### Defect formation energy, density of states near the Fermi level and maximum shift of a host atom across point defects in crystals that contain magnesium

The defect formation energy, density of states near the Fermi level and maximum shift of a host atom of 7 point defects in crystals that contain magnesium were calculated with r2SCAN in VASP 6.6.1 and are gathered in the table that follows.

| crystal | crystal structure | defect | defect formation energy (eV) | DOS within 0.4 eV of the Fermi level (states/eV per atom) | max. shift of a host atom (Å) |
|---|---|---|---|---|---|
| MgSi2B2 | Pnnm | Si-on-Mg antisite, cell of 30 atoms | 1.15 | 0.258 | 0.544 |
| Mg5Hg3 | P6_3/mcm | Hg-on-Mg antisite (5-fold site), cell of 32 atoms | 1.04 | 0.282 | 0.141 |
| MgCuSi | P-62m | Cu-on-Si antisite (next to 6 Cu and 3 Mg), cell of 27 atoms | 0.04 | 0.343 | 0.090 |
| MgIr2Si | Heusler | Ir-on-Mg antisite, cell of 32 atoms | 3.38 | 0.371 | 0.021 |
| LaMg2 | cubic Laves | La vacancy, cell of 23 atoms | 2.16 | 0.944 | 0.057 |
| MgPd | CsCl type | Pd-on-Mg antisite, cell of 32 atoms | 2.30 | 0.352 | 0.066 |
| MgAu | CsCl type | Au-on-Mg antisite, cell of 32 atoms | 2.15 | 0.253 | 0.074 |

At 3.38 eV, the defect formation energy of the Ir-on-Mg antisite in MgIr2Si is the highest listed, whereas that of the Cu-on-Si antisite in MgCuSi, at 0.04 eV, is the lowest. The maximum shift of a host atom and the defect formation energy largely move against each other, and a lower defect formation energy is found mostly among the crystals whose maximum shift of a host atom is larger. Compare the Si-on-Mg antisite in MgSi2B2 with the Cu-on-Si antisite in MgCuSi. The former has the larger maximum shift of a host atom, 0.544 Å against 0.090 Å, but its defect formation energy is higher, 1.15 eV against 0.04 eV. The energies listed are for neutral defects, with atoms exchanged against the pure elements.